### Distance to the site's neighbours and substitution energy across copper-doped crystals

Below are 10 copper-doped crystals. For each one, the table gives distance to the site's neighbours and substitution energy. The values come from r2SCAN calculations in VASP.

\begin{tabular}{lrrrr}
\hline
crystal & crystal structure & defect & mean distance to neighbours (Å) & substitution energy (eV) \\
\hline
CsCo2As2 & I4/mmm & Cu-doped, cell of 25 atoms & 2.3695 & 0.9 \\
Zn2CdSe3 & P3m1 & Cu-doped, cell of 24 atoms & 2.4334 & 1.7 \\
Al7Co & P2/m & Cu-doped, cell of 32 atoms & 2.7724 & -0.2 \\
ZnF2 & rutile & Cu-doped, cell of 24 atoms & 2.0353 & 2.4 \\
ZrHfO4 & I4\_1/a & Cu-doped, cell of 24 atoms & 1.9471 & 12.0 \\
MnB2 & P6/mmm & Cu-doped, cell of 24 atoms & 2.3173 & 2.6 \\
Pt & fcc & Cu-doped, cell of 27 atoms & 2.7451 & -0.6 \\
Li3NbS4 & P-43m & Cu-doped, cell of 32 atoms & 2.3545 & 1.7 \\
BaPd2 & cubic Laves & Cu-doped, cell of 24 atoms & 2.7444 & 1.1 \\
Al2O3 & R-3c & Cu-doped, cell of 40 atoms & 1.9777 & 7.3 \\
\hline
\end{tabular}

Distance to the site's neighbours and substitution energy tend to move in opposite directions. Where the distance to the site's neighbours is larger, the substitution energy is usually lower. Compare Cu-doped Zn2CdSe3 with Cu-doped CsCo2As2. Cu-doped Zn2CdSe3 has the larger distance to the site's neighbours: 2.4334 Å against 2.3695 Å. Its substitution energy is higher, though: 1.7 eV against 0.9 eV. The distance to the site's neighbours ranges from 1.9471 Å for Cu-doped ZrHfO4 to 2.7724 Å for Cu-doped Al7Co. Defect energies are given for neutral defects, with atoms taken from or added to the pure elements.